### Results for films that contain lanthanum: ionisation energy, electron affinity and band gap

Here you find 6 films that contain lanthanum. For each of them, the ionisation energy, electron affinity and band gap were calculated with r2SCAN in VASP 6.6.1, and the table shows the results. For the structure relaxation, PBE was used, which is not the method behind the values shown here.

```
crystal         crystal structure    film  ionisation energy (eV)  electron affinity (eV)  band gap (eV)
LaVO4(100)               I4_1/amd   7.5 Å                     7.3                    3.83            3.5
LaNbO4(001)                I4_1/a  11.7 Å                     7.2                    2.91            4.3
LaBO3(010)                 P2_1/m  10.3 Å                     6.7                    2.34            4.3
NaLaSeO(11-20)                R3m   8.0 Å                     4.8                    1.96            2.9
La2Se2S(11-20)              P-6m2   7.0 Å                     3.6                    2.54            1.1
CsLaNF(11-20)                 R3m   7.7 Å                     1.9                    0.86            1.0
```

As a tendency, a crystal with a higher ionisation energy also has a larger band gap. LaVO4(100) and LaBO3(010) go against this tendency. The ionisation energy is 7.3 eV for LaVO4(100) and 6.7 eV for LaBO3(010), so it is higher for LaVO4(100), but the band gap of LaVO4(100) is smaller: 3.5 eV compared with 4.3 eV.